For this numerical experiment the ionisation energy and net spin moment per atom of 14 single layers were calculated with r2SCAN, using VASP 6.6.1, and the results are collected in the following table. As a preliminary step, the crystal structures had been relaxed with PBEsol, and these structures were then used unchanged.

<table>
<tr><th>crystal</th><th>ionisation energy (eV)</th><th>net moment per atom (μB)</th></tr>
<tr><td>CoO2</td><td>8.1</td><td>0.333</td></tr>
<tr><td>CuF2</td><td>8.1</td><td>0.333</td></tr>
<tr><td>MnCdCl4</td><td>6.9</td><td>0.833</td></tr>
<tr><td>TiMnCl6</td><td>6.8</td><td>0.625</td></tr>
<tr><td>Na2ReI3Br3</td><td>6.6</td><td>0.333</td></tr>
<tr><td>Na2ReI6</td><td>6.5</td><td>0.333</td></tr>
<tr><td>VCl3</td><td>6.5</td><td>0.500</td></tr>
<tr><td>CoNiBr4</td><td>6.4</td><td>0.833</td></tr>
<tr><td>VClO</td><td>5.6</td><td>0.667</td></tr>
<tr><td>CrAgP2Se6</td><td>5.6</td><td>0.300</td></tr>
<tr><td>MgFeBr3Cl</td><td>5.6</td><td>0.667</td></tr>
<tr><td>MnPS3</td><td>5.4</td><td>1.000</td></tr>
<tr><td>TiBr3</td><td>5.2</td><td>0.250</td></tr>
<tr><td>MnFeP2Te6</td><td>4.7</td><td>0.499</td></tr>
</table>

The comparison of VCl3 with MnFeP2Te6 shows that a similar net spin moment per atom (0.500 μB and 0.499 μB) can go along with a distinctly different ionisation energy (6.5 eV and 4.7 eV). In the present set, the ionisation energy varies without any clear dependence on the net spin moment per atom.